Here you find 13 crystals that contain gallium. For each of them, the band gap, volume per atom, effective electron mass and effective hole mass were calculated with rSCAN in GPAW, and the table shows the results.

| crystal | structure | band gap (eV) | volume per atom (Å³) | electron mass (mₑ) | hole mass (mₑ) |
|---|---|---|---|---|---|
| YGaO3 | R-3c | 4.65 | 11.059 | 0.5 | 1.167 |
| ScAl2GaN4 | P3m1 | 3.42 | 11.659 | 0.9 | 0.752 |
| GaB5As6 | Pmm2 | 0.56 | 15.028 | 0.3 | 0.273 |
| GaBP2 | P-4m2 | 0.64 | 15.818 | 0.3 | 0.244 |
| Ga2CS | P3m1 | 1.52 | 16.270 | 0.4 | 0.342 |
| LiGaS2 | I-42d | 3.54 | 20.122 | 0.4 | 0.625 |
| GaP | wurtzite | 1.72 | 20.541 | 0.2 | 0.275 |
| Al2Ga2AsP3 | Pm | 1.63 | 21.079 | 0.4 | 0.248 |
| GaAuS2 | I-42d | 0.34 | 21.385 | 0.1 | 0.195 |
| Ga2AsP | R3m | 1.41 | 21.696 | 0.1 | 0.168 |
| AlGa2InP4 | Pm | 1.59 | 21.714 | 0.3 | 0.305 |
| AlGa2SbAs2 | I-4m2 | 0.72 | 24.758 | 0.1 | 0.132 |
| Ga4TeSeS2 | Pm | 1.49 | 26.172 | 0.3 | 0.762 |

The largest effective hole mass in the table belongs to YGaO3 and the smallest effective hole mass to AlGa2SbAs2. The effective electron mass and the effective hole mass tend to move together in this table, although not every pair of crystals follows the pattern. Al2Ga2AsP3 and Ga4TeSeS2 go against this tendency. The effective electron mass is 0.4 mₑ for Al2Ga2AsP3 and 0.3 mₑ for Ga4TeSeS2, so it is larger for Al2Ga2AsP3, but the effective hole mass of Al2Ga2AsP3 is smaller: 0.248 mₑ compared with 0.762 mₑ. On average, the effective hole mass is 0.205 mₑ for the 4 crystals that contain arsenic. For the remaining crystals it is 0.519 mₑ.